For 7 crystals of three elements, the table gives volume per atom, density and lattice thermal conductivity at 300 K as calculated with PET-MAD-S 1.6 in UPET 0.3.1. Unlike the other columns, the mean atomic mass comes from the formula alone.

| crystal | volume per atom (Å³) | mean atomic mass (u) | density (g/cm³) | lattice thermal conductivity at 300 K (W/(m K)) |
|---|---|---|---|---|
| Al3AsP2 (Imm2) | 21.3 | 36.3 | 2.832 | 52.96 |
| Sc3GaN4 (R-3m) | 10.8 | 32.6 | 5.019 | 8.38 |
| Cd2SeS (P-4m2) | 27.0 | 84.0 | 5.157 | 9.34 |
| CaHgF4 (P4/mmm) | 13.9 | 52.8 | 6.308 | 2.92 |
| KSnAs (P6_3mc) | 31.4 | 77.6 | 4.097 | 3.27 |
| CaMg3S4 (Pm-3m) | 19.1 | 30.2 | 2.617 | 7.83 |
| Mg2SbN3 (Cmc2_1) | 13.6 | 35.4 | 4.319 | 39.26 |

The volume per atom ranges from 10.8 Å³ for Sc3GaN4 to 31.4 Å³ for KSnAs. A larger volume per atom tends to go with a higher mean atomic mass. Compare CaMg3S4 with Mg2SbN3: volume per atom 19.1 Å³ against 13.6 Å³, mean atomic mass 30.2 u against 35.4 u. The volume per atom of CaMg3S4 is larger, and still its mean atomic mass is lower.